**Crystals that contain aluminium: calculated densities of states near the Fermi level**

The densities of states near the Fermi level given below for 10 crystals that contain aluminium come from calculations with PBE in GPAW 26.7.0. We took structures that had already been relaxed with PBEsol. The mean atomic mass is not a result of the calculations but follows directly from the formula.

\begin{tabular}{lrrr}
\hline
crystal & structure & mean atomic mass (u) & DOS within 0.2 eV of the Fermi level (states/eV per atom) \\
\hline
Al2W & Cmmm & 79 & 0.59 \\
Al4CoNiIr2 & Cmmm & 76 & 0.41 \\
TiTaAlC & P-3m1 & 67 & 0.27 \\
Al3Cu2Ir & Fmm2 & 67 & 0.38 \\
ZrAl & Cmcm & 59 & 0.70 \\
TiAlCoNi & Pmmm & 48 & 0.78 \\
CrAlFe2 & Heusler & 48 & 0.94 \\
La2AlFeO6 & P4/mmm & 46 & 0.26 \\
Al4Co & I4/m & 33 & 0.47 \\
Al7Ni & P-6m2 & 31 & 0.39 \\
\hline
\end{tabular}

At one end of the range sits CrAlFe2, whose density of states near the Fermi level is 0.94 states/eV per atom, and at the other end sits La2AlFeO6, with 0.26 states/eV per atom. Sorting the crystals by density of states near the Fermi level gives no clear ordering of the mean atomic mass.

Whether every one of these crystals can actually be made is not something these calculations show, and some are known only on paper.